# Band gaps of crystals that contain oxygen: calculated values

Using GPAW 26.7.0 with PW91, I calculated the band gaps of 15 crystals that contain oxygen, and these are the values. I used structures that had been relaxed beforehand with PBE. Only the mean atomic mass is not a calculated quantity here, since it follows from the formula.

```
crystal              structure  band gap (eV)  mean atomic mass (u)
ZrTi2NbO8                I-4m2            0.0                  34.0
CaZrO3        cubic perovskite            3.3                  35.9
VSnO4                   I4_1md            0.0                  38.9
LiNb2AgO6                   R3            2.5                  39.7
Li2Cu4BiAsO8              P4mm            0.0                  42.5
NbInO4                    P2/c            2.9                  45.3
CsLaTi2O6               P4/mmm            1.6                  46.4
AlIn3O6                     R3            1.6                  46.7
SrYCuAgO5                 P4mm            0.0                  47.5
Zr3HfO8                  I-42m            4.2                  48.3
W2SeO9                  P4/mmm            0.0                  49.2
AlBiO3                    C2/m            1.4                  56.8
SrLiLaHf3O9               P3m1            3.4                  60.9
ZrTiPb2O6                  R3m            2.7                  64.9
WO2                     rutile            0.0                  71.9
```

I find no clear link between the mean atomic mass and the band gap in this set. Zr3HfO8 and W2SeO9 have nearly the same mean atomic mass (48.3 u and 49.2 u) but clearly different band gaps (4.2 eV and 0.0 eV). The mean band gap is 2.5 eV for the 4 crystals that contain zirconium and 1.2 eV for the remaining ones.